Crystals of space group R3m: transverse speed of sound, elastic constant C11 and mean nearest-neighbour distance

The table below lists transverse speed of sound, elastic constant C11 and mean nearest-neighbour distance for 7 crystals of space group R3m, all calculated with PBE in VASP 6.6.1.

```
crystal,transverse speed of sound (km/s),C11 (GPa),mean nearest-neighbour distance (Å)
AlGaSbP,2.996,116.3,2.469
Al5AsP4,4.194,148.8,2.391
AlInP2,3.248,127.4,2.427
TaNbMo3,2.866,351.0,2.754
Al2CuAg,2.539,137.0,2.661
AlGaIn2Sb4,2.114,74.2,2.740
ScAgS2,2.352,100.2,2.519
```

Crystals with a larger mean nearest-neighbour distance tend to have a lower transverse speed of sound. Compared with ScAgS2, TaNbMo3 has a larger mean nearest-neighbour distance, 2.754 Å against 2.519 Å. Even so, its transverse speed of sound of 2.866 km/s is higher than that of ScAgS2, 2.352 km/s. Between Al5AsP4, at 2.391 Å, and TaNbMo3, at 2.754 Å, lie all other mean nearest-neighbour distances of the table.